Calculated distance to the site's neighbours, substitution energy and change in volume per atom are given for 20 point defects in crystals that contain silicon. The calculations were done with PET-OMat-S in UPET.

```json
[
  {"crystal": "HfSi5N8", "crystal structure": "Pm", "defect": "Ga-doped, cell of 42 atoms", "mean distance to neighbours (Å)": 1.900, "substitution energy (eV)": 2.85, "change in volume (%)": 1.69},
  {"crystal": "Cu2HgSiTe4", "crystal structure": "I-42m", "defect": "Ag-doped, cell of 40 atoms", "mean distance to neighbours (Å)": 2.800, "substitution energy (eV)": -0.06, "change in volume (%)": -0.74},
  {"crystal": "Si5Ge", "crystal structure": "Imm2", "defect": "Mg-doped, cell of 30 atoms", "mean distance to neighbours (Å)": 2.572, "substitution energy (eV)": 1.80, "change in volume (%)": 1.92},
  {"crystal": "NbSi3C4", "crystal structure": "P3m1", "defect": "Y-doped, cell of 32 atoms", "mean distance to neighbours (Å)": 2.270, "substitution energy (eV)": 0.51, "change in volume (%)": 2.21},
  {"crystal": "Si5GeSnC5", "crystal structure": "P3m1", "defect": "Sb-doped, cell of 36 atoms", "mean distance to neighbours (Å)": 2.180, "substitution energy (eV)": 3.42, "change in volume (%)": 2.68},
  {"crystal": "TiSiN2", "crystal structure": "R-3m", "defect": "Mn-doped, cell of 28 atoms", "mean distance to neighbours (Å)": 2.256, "substitution energy (eV)": 2.09, "change in volume (%)": -0.16},
  {"crystal": "NiPdSi2", "crystal structure": "Pmn2_1", "defect": "In-doped, cell of 32 atoms", "mean distance to neighbours (Å)": 2.688, "substitution energy (eV)": 0.68, "change in volume (%)": 2.15},
  {"crystal": "Zr2Si", "crystal structure": "I4/mcm", "defect": "Al-doped, cell of 24 atoms", "mean distance to neighbours (Å)": 2.833, "substitution energy (eV)": 1.32, "change in volume (%)": 0.88},
  {"crystal": "Ni2SiGe", "crystal structure": "P2_1/m", "defect": "In-doped, cell of 32 atoms", "mean distance to neighbours (Å)": 2.560, "substitution energy (eV)": 1.10, "change in volume (%)": 2.31},
  {"crystal": "NbSiC2", "crystal structure": "P3m1", "defect": "Sb-doped, cell of 32 atoms", "mean distance to neighbours (Å)": 2.156, "substitution energy (eV)": 2.93, "change in volume (%)": 0.83},
  {"crystal": "W3Si5Ge", "crystal structure": "Fmm2", "defect": "In-doped, cell of 27 atoms", "mean distance to neighbours (Å)": 2.735, "substitution energy (eV)": 2.32, "change in volume (%)": 2.60},
  {"crystal": "SiGe7", "crystal structure": "Amm2", "defect": "Al-doped, cell of 32 atoms", "mean distance to neighbours (Å)": 2.493, "substitution energy (eV)": 0.20, "change in volume (%)": 0.07},
  {"crystal": "Y2Si2O7", "crystal structure": "C2/m", "defect": "Sb-doped, cell of 33 atoms", "mean distance to neighbours (Å)": 1.983, "substitution energy (eV)": 6.32, "change in volume (%)": 2.77},
  {"crystal": "TiSi4C5", "crystal structure": "R3m", "defect": "P-doped, cell of 40 atoms", "mean distance to neighbours (Å)": 1.854, "substitution energy (eV)": 0.48, "change in volume (%)": -0.57},
  {"crystal": "Si2SnN4", "crystal structure": "Pm", "defect": "Cr-doped, cell of 28 atoms", "mean distance to neighbours (Å)": 1.818, "substitution energy (eV)": 2.78, "change in volume (%)": 1.69},
  {"crystal": "ZrSiO4", "crystal structure": "I4_1/amd", "defect": "Sb-doped, cell of 36 atoms", "mean distance to neighbours (Å)": 1.878, "substitution energy (eV)": 7.20, "change in volume (%)": 3.56},
  {"crystal": "Si4Ge2C", "crystal structure": "Cm", "defect": "Co-doped, cell of 28 atoms", "mean distance to neighbours (Å)": 1.895, "substitution energy (eV)": 1.01, "change in volume (%)": -2.31},
  {"crystal": "Sc2Si2O7", "crystal structure": "C2/m", "defect": "Hf-doped, cell of 33 atoms", "mean distance to neighbours (Å)": 2.097, "substitution energy (eV)": 0.96, "change in volume (%)": 0.68},
  {"crystal": "SiGe5Sn2", "crystal structure": "I-4", "defect": "Al-doped, cell of 32 atoms", "mean distance to neighbours (Å)": 2.486, "substitution energy (eV)": -0.02, "change in volume (%)": 0.59},
  {"crystal": "Si7Ge3", "crystal structure": "R3m", "defect": "P-doped, cell of 30 atoms", "mean distance to neighbours (Å)": 2.355, "substitution energy (eV)": 0.09, "change in volume (%)": -1.08}
]
```

At the top of the range in change in volume per atom stands Sb-doped ZrSiO4, with 3.56 %. At the bottom stands Co-doped Si4Ge2C, with -2.31 %. Crystals with a larger change in volume per atom mostly have a higher substitution energy as well. This is a tendency, not a strict rule. Y-doped NbSi3C4 is an exception. Its change in volume per atom is larger than that of Mn-doped TiSiN2 (2.21 % against -0.16 %). Yet its substitution energy, 0.51 eV, is lower than that of Mn-doped TiSiN2, 2.09 eV. The defect energies are for neutral defects, with atoms exchanged with the pure elements.